Mean nearest-neighbour distance, density, minimum direct gap and formation energy of crystals of space group Imm2

Listed are 19 crystals of space group Imm2 and their mean nearest-neighbour distance, density, minimum direct gap and formation energy. The calculations used PBE and were carried out in CP2K.

<table>
<tr><th>crystal</th><th>mean nearest-neighbour distance (Å)</th><th>density (g/cm³)</th><th>minimum direct gap (eV)</th><th>formation energy (eV/atom)</th></tr>
<tr><td>Ta3N5</td><td>2.01</td><td>11.080</td><td>1.552</td><td>−1.0561</td></tr>
<tr><td>ZrAl2PbO6</td><td>1.99</td><td>6.801</td><td>3.159</td><td>−2.5698</td></tr>
<tr><td>TiAl2PbO6</td><td>1.94</td><td>6.282</td><td>1.657</td><td>−2.4137</td></tr>
<tr><td>Sc4GaIn2N7</td><td>2.23</td><td>5.802</td><td>1.138</td><td>−1.0011</td></tr>
<tr><td>GaB2Sb2As</td><td>2.24</td><td>5.614</td><td>1.256</td><td>0.1948</td></tr>
<tr><td>Sc4AlIn2N7</td><td>2.21</td><td>5.458</td><td>1.119</td><td>−1.1413</td></tr>
<tr><td>ZnCd4Te3Se2</td><td>2.73</td><td>5.411</td><td>0.422</td><td>−0.5105</td></tr>
<tr><td>NaLaZr2O6</td><td>2.16</td><td>5.308</td><td>3.763</td><td>−3.1689</td></tr>
<tr><td>Sc4In2BN7</td><td>2.09</td><td>5.262</td><td>0.496</td><td>−0.7272</td></tr>
<tr><td>Cd7Te2Se2S3</td><td>2.64</td><td>5.126</td><td>0.320</td><td>−0.5899</td></tr>
<tr><td>YScAlN3</td><td>2.17</td><td>4.767</td><td>1.159</td><td>−1.4779</td></tr>
<tr><td>Zn3Se2S</td><td>2.41</td><td>4.737</td><td>1.320</td><td>−0.7760</td></tr>
<tr><td>Al2Ga3Sb2As3</td><td>2.53</td><td>4.632</td><td>0.279</td><td>−0.2928</td></tr>
<tr><td>GaIn2P3</td><td>2.46</td><td>4.398</td><td>0.584</td><td>−0.3251</td></tr>
<tr><td>Si7Sn3</td><td>2.45</td><td>3.716</td><td>0.448</td><td>0.1449</td></tr>
<tr><td>Al4GaIn2P7</td><td>2.41</td><td>3.307</td><td>1.404</td><td>−0.4976</td></tr>
<tr><td>Al7As2P3N2</td><td>2.23</td><td>3.032</td><td>0.374</td><td>−0.5987</td></tr>
<tr><td>SiGeO4</td><td>1.65</td><td>2.383</td><td>3.761</td><td>−2.0268</td></tr>
<tr><td>ZrSiO4</td><td>1.72</td><td>2.082</td><td>4.971</td><td>−2.9496</td></tr>
</table>

In most pairs of crystals, the one with the larger mean nearest-neighbour distance has the smaller minimum direct gap. Al4GaIn2P7 and Sc4In2BN7 go against this. Although Al4GaIn2P7 has the larger mean nearest-neighbour distance of the two (2.41 Å and 2.09 Å), its minimum direct gap of 1.404 eV is larger than the 0.496 eV of Sc4In2BN7. ZrSiO4 has the largest minimum direct gap in the table, 4.971 eV. The smallest minimum direct gap belongs to Al2Ga3Sb2As3, at 0.279 eV.